Density and volume per atom of crystals that contain nickel

Below are calculated values of density and volume per atom for 10 crystals that contain nickel. The calculations used revPBE in VASP 6.6.1. The column of mean atomic mass comes from the formula, not from the calculations.

```
crystal     structure  density (g/cm³)  volume per atom (Å³)  mean atomic mass (u)
NiO         rock salt             6.44                   9.6                  37.3
NiSi2        fluorite             4.66                  13.7                  38.3
NiSi             Pmmn             6.08                  11.9                  43.4
NiSi            P2_13             6.16                  11.7                  43.4
Ni2Si            Pnma             7.17                  11.2                  48.5
AlNi3      Cu3Au type             7.29                  11.6                  50.8
Ni3Si      Cu3Au type             7.73                  11.0                  51.0
BaNi2P2        I4/mmm             5.50                  19.1                  63.3
LuNiC2           Amm2             9.01                  11.9                  64.4
NiPdIrWMo       P-3m1            14.26                  14.8                 127.4
```

- Of all entries, NiPdIrWMo shows the highest density (14.26 g/cm³). The lowest density belongs to NiSi2 (4.66 g/cm³).
- In this table, the density tends to be higher where the mean atomic mass is higher.
- BaNi2P2 has a higher mean atomic mass than NiO, at 63.3 u against 37.3 u. Yet its density is lower, at 5.50 g/cm³ against 6.44 g/cm³.
- The volume per atom of BaNi2P2 is 19.1 Å³. For NiO it is 9.6 Å³. This is why BaNi2P2 is the less dense of the two despite its heavier atoms. Density is mean atomic mass divided by volume per atom.